We calculated the longitudinal speed of sound and formation energy of 8 crystals of three elements with PET-OMAD-S, using UPET, and collected the results in the table below.

| crystal | structure | longitudinal speed of sound (km/s) | formation energy (eV/atom) |
|---|---|---|---|
| In3Au2Sn | R-3m | 2.893 | -0.22 |
| GaInSb2 | P3m1 | 3.577 | -0.08 |
| InBSb2 | P-4m2 | 4.015 | 0.36 |
| La4As3P | Pm-3m | 4.249 | -1.39 |
| LaIrSi3 | I4mm | 4.997 | -0.89 |
| Al4CuIr | R-3m | 5.170 | -0.40 |
| HfTaC2 | C2/m | 5.971 | -0.90 |
| YSc3S4 | Pm-3m | 6.535 | -2.03 |

The highest formation energy in the table belongs to InBSb2 (0.36 eV/atom), and the lowest to YSc3S4 (-2.03 eV/atom). There is a tendency for a higher formation energy to come with a lower longitudinal speed of sound, with some exceptions.

For InBSb2 against In3Au2Sn it works the other way: the higher formation energy belongs to InBSb2 (0.36 eV/atom against -0.22 eV/atom), but the longitudinal speed of sound of InBSb2 is higher (4.015 km/s against 2.893 km/s). The same happens with Al4CuIr and La4As3P. The formation energy of Al4CuIr, at -0.40 eV/atom, is higher than the -1.39 eV/atom of La4As3P, but the longitudinal speed of sound of Al4CuIr is higher, at 5.170 km/s against 4.249 km/s. Among the 3 crystals that contain indium, the mean formation energy comes to 0.02 eV/atom. The other crystals reach a mean of -1.12 eV/atom.